Substitution energy and maximum gap near the Fermi level of phosphorus-doped crystals

The table below lists the substitution energy and maximum gap near the Fermi level of 12 phosphorus-doped crystals, all calculated with r2SCAN+D3(BJ) in GPAW 26.7.0.

```
crystal    crystal structure                     defect  substitution energy (eV)  max. gap near the Fermi level (eV)
Se                    P3_221  P-doped, cell of 27 atoms                     0.644                               0.531
Sb2TeSe2                 R3m  P-doped, cell of 35 atoms                     0.942                               0.334
WTeSe                 P6_3mc  P-doped, cell of 24 atoms                     1.085                               0.418
Mo2TeSeS2               P3m1  P-doped, cell of 24 atoms                     1.102                               0.318
W2SeS3                  P3m1  P-doped, cell of 24 atoms                     1.321                               0.550
WMoS4                    R3m  P-doped, cell of 24 atoms                     1.826                               0.626
SnSe2              CdI2 type  P-doped, cell of 27 atoms                     2.026                               0.620
PtSn2S6                 C2/m  P-doped, cell of 27 atoms                     2.062                               0.970
Sn4Se7S                   Pm  P-doped, cell of 24 atoms                     2.074                               0.526
HfSeS                   P3m1  P-doped, cell of 27 atoms                     2.451                               0.928
Hf2Se3S                P-3m1  P-doped, cell of 36 atoms                     2.781                               0.735
HfS2               CdI2 type  P-doped, cell of 27 atoms                     3.059                               0.968
```

A higher substitution energy generally goes along with a larger maximum gap near the Fermi level in this set. Among the departures from this tendency is P-doped Mo2TeSeS2. Its substitution energy of 1.102 eV exceeds the 0.644 eV of P-doped Se, whereas its maximum gap near the Fermi level (0.318 eV) is smaller than the 0.531 eV found for P-doped Se. Likewise, P-doped Sn4Se7S has a higher substitution energy than P-doped WMoS4 (2.074 eV and 1.826 eV, respectively), but the maximum gap near the Fermi level of P-doped Sn4Se7S is smaller: 0.526 eV, compared with 0.626 eV for P-doped WMoS4. Of all entries, P-doped PtSn2S6 shows the largest maximum gap near the Fermi level and P-doped Mo2TeSeS2 the smallest. Averaged over the 3 crystals that contain tellurium, the maximum gap near the Fermi level is 0.357 eV, while the remaining crystals average 0.717 eV. A similar substitution energy does not guarantee a similar maximum gap near the Fermi level. For P-doped SnSe2 and P-doped PtSn2S6, the substitution energies are 2.026 eV and 2.062 eV, while the maximum gaps near the Fermi level are 0.620 eV and 0.970 eV. The defects considered here are neutral, and their energies refer to atoms exchanged with the pure elements.